# Computed elastic constant C44, band gap, effective electron mass and Young's modulus for crystals that contain germanium

This table collects calculated elastic constant C44, band gap, effective electron mass and Young's modulus for 9 crystals that contain germanium, obtained with rev-vdW-DF2 in VASP 6.6.1.

```
crystal,C44 (GPa),band gap (eV),electron mass (mₑ),Young's modulus (GPa)
La2GeI2 (R-3m),8.7,0.362,0.361,33.1
La2GeBr2 (R-3m),9.5,0.396,0.357,35.7
La2GeCl2 (R-3m),10.6,0.358,0.350,39.1
GeH (P-3m1),8.0,0.716,0.050,39.5
GeS2 (P4_2/nmc),13.5,0.954,0.206,46.2
GePbO2 (P4mm),18.9,1.053,0.292,50.9
AlGePS (P3m1),10.7,0.809,0.468,57.0
GeSnTeS (R3m),32.0,0.358,0.279,60.6
Ge3Te2Se (P3m1),31.9,0.569,0.302,65.4
```

The elastic constant C44 ranges from 8.0 GPa for GeH to 32.0 GPa for GeSnTeS. In general, the elastic constant C44 is higher where the Young's modulus is higher. The tendency does not hold for GeH and La2GeBr2. Although GeH has a higher Young's modulus, 39.5 GPa against 35.7 GPa, its elastic constant C44 of 8.0 GPa is lower than the 9.5 GPa of La2GeBr2. Crystals that contain lanthanum, 3 in number, have a mean elastic constant C44 of 9.6 GPa, while the rest average 19.2 GPa. The series La2GeCl2 10.6 GPa, La2GeBr2 9.5 GPa, La2GeI2 8.7 GPa shows an elastic constant C44 that falls with every step down the group.